Table of mean nearest-neighbour distance and surface energy for films that contain indium

Each row is one of 6 films that contain indium. The columns give the mean nearest-neighbour distance and surface energy. These are calculated values (PET-MAD-S 1.6, UPET).

| crystal | crystal structure | film | mean nearest-neighbour distance (Å) | surface energy (J/m²) |
|---|---|---|---|---|
| Sc3In2N5(010) | Immm | 4.5 Å | 2.186 | 1.1 |
| In2CuAsSe2(100) | I-4m2 | 6.3 Å | 2.504 | 0.6 |
| NaInSe2(11-20) | R-3m | 6.0 Å | 2.691 | 0.5 |
| GaIn2N3(100) | I-4m2 | 5.2 Å | 2.004 | 1.6 |
| AlIn4As4P(11-20) | R3m | 6.4 Å | 2.543 | 0.7 |
| AlGa3InAs5(010) | Imm2 | 6.1 Å | 2.472 | 0.7 |

As a rule, a larger mean nearest-neighbour distance comes with a lower surface energy. There may be exceptions. Not all crystals follow it. AlIn4As4P(11-20) has a larger mean nearest-neighbour distance than In2CuAsSe2(100), 2.543 Å versus 2.504 Å. Its surface energy, however, is higher: 0.7 J/m² versus 0.6 J/m². NaInSe2(11-20) has the largest mean nearest-neighbour distance in the table, with 2.691 Å. GaIn2N3(100) has the smallest mean nearest-neighbour distance, with 2.004 Å.